Exercise: maximum gap near the Fermi level and maximum atomic spin moment of point defects in crystals that contain oxygen

Below are 10 point defects in crystals that contain oxygen. Their maximum gap near the Fermi level and maximum atomic spin moment were computed at the revPBE level with VASP 6.6.1. Before these calculations, all structures had been relaxed with PBE.

```
crystal        crystal structure                                             defect  max. gap near the Fermi level (eV)  max. spin moment of an atom (μB)
ZrHf2TiO8                  P-42m                       Hf vacancy, cell of 23 atoms                                3.47                             0.001
Zr3HfO8                    P-4m2         Zr vacancy (site 1 of 2), cell of 47 atoms                                3.40                             0.571
SnSiO4                        P2                                            8.33% N                                1.79                             0.530
Lu2TaNbO8                     P2  Ta-on-Lu antisite (site 1 of 2), cell of 24 atoms                                3.27                             0.497
ZrHfO4                     P-4m2                         Bi-doped, cell of 24 atoms                                3.29                             0.167
Al3InO6                       R3                                            4.17% N                                2.06                             0.507
HfO2                      P2_1/c                                             25% Ta                                3.26                             0.578
Fe2PbAs2H2O10               C2/m                                             25% Pt                                0.24                             3.973
Y2SiGeO7                      Cm                         Cl-doped, cell of 33 atoms                                2.72                             0.253
TiSiO4                      Cmmm                       Si vacancy, cell of 23 atoms                                1.37                             0.836
```

- The maximum gap near the Fermi level ranges from 0.24 eV for Fe2PbAs2H2O10 with 25% Pt to 3.47 eV for the Hf vacancy in ZrHf2TiO8. So the Hf vacancy in ZrHf2TiO8 has the largest value, and Fe2PbAs2H2O10 with 25% Pt has the smallest.
- There is a general trend between the maximum atomic spin moment and the maximum gap near the Fermi level. It is not strict, but a larger maximum atomic spin moment mostly means a smaller maximum gap near the Fermi level.
- The Zr vacancy in Zr3HfO8 and Cl-doped Y2SiGeO7 run against this tendency. Although the Zr vacancy in Zr3HfO8 has the larger maximum atomic spin moment (0.571 μB, compared with 0.253 μB for Cl-doped Y2SiGeO7), its maximum gap near the Fermi level of 3.40 eV is larger than the 2.72 eV of Cl-doped Y2SiGeO7.
- Split the table into two groups. The 4 crystals that contain hafnium have a mean maximum gap near the Fermi level of 3.35 eV. The others have a mean of 1.91 eV.